### Results for single layers: density of states near the Fermi level, mean nearest-neighbour distance and work function

The table lists the density of states near the Fermi level, mean nearest-neighbour distance and work function of 8 single layers. All values were calculated with PBE in VASP.

| crystal | DOS within 0.2 eV of the Fermi level (states/eV per atom) | mean nearest-neighbour distance (Å) | work function (eV) |
|---|---|---|---|
| HfMoS4 | 0.52 | 2.46 | 6.152 |
| TiNbS4 | 0.46 | 2.46 | 6.105 |
| NbGaS4 | 0.57 | 2.47 | 6.026 |
| CoSe2 | 0.88 | 2.37 | 5.362 |
| PtMoS4 | 0.78 | 2.41 | 5.216 |
| Ti2SeS2 | 0.80 | 2.36 | 4.604 |
| WTe2 | 0.16 | 2.76 | 4.426 |
| MnTe | 0.65 | 2.56 | 4.230 |

The density of states near the Fermi level and the mean nearest-neighbour distance tend to move in opposite directions. Where the density of states near the Fermi level is higher, the mean nearest-neighbour distance is mostly smaller. MnTe and TiNbS4 go against this tendency. The density of states near the Fermi level of MnTe is higher, 0.65 states/eV per atom against 0.46 states/eV per atom. Yet its mean nearest-neighbour distance is larger, 2.56 Å against 2.46 Å.